The following table gathers 12 crystals that contain chromium, together with their maximum atomic spin moment and density of states near the Fermi level as calculated at the r2SCAN level in the unnamed plane-wave code. The crystal structures used here had been relaxed beforehand with PBEsol.

| crystal | structure | max. spin moment of an atom (μB) | DOS within 0.2 eV of the Fermi level (states/eV per atom) |
|---|---|---|---|
| TaV2CrC4 | C2/m | 1.90 | 0.3 |
| CrMo3N4 | P-3m1 | 2.02 | 0.4 |
| TaCrN2 | R-3m | 2.05 | 0.5 |
| TiCrCN | R3m | 2.05 | 0.4 |
| Ti3Cr2N5 | C2/m | 2.06 | 0.3 |
| Ba2VCrO6 | P4/mmm | 2.07 | 0.3 |
| ScCrH2 | Pmmm | 2.09 | 0.3 |
| CrW2MoN4 | Cm | 2.13 | 0.4 |
| Nb3CrN4 | C2/m | 2.23 | 0.4 |
| KCrSbO3 | Imm2 | 2.41 | 0.3 |
| Nb4CrN5 | I4/mmm | 2.44 | 0.4 |
| Y2CrCoO6 | P-6m2 | 2.83 | 0.5 |

The maximum atomic spin moment and the density of states near the Fermi level do not appear to be related in any clear way for these crystals. As for the maximum atomic spin moment, the two ends of the range are marked by Y2CrCoO6 with 2.83 μB and by TaV2CrC4 with 1.90 μB. For the 3 crystals in the table that contain oxygen, the maximum atomic spin moment averages 2.44 μB. The other crystals have a mean maximum atomic spin moment of 2.11 μB.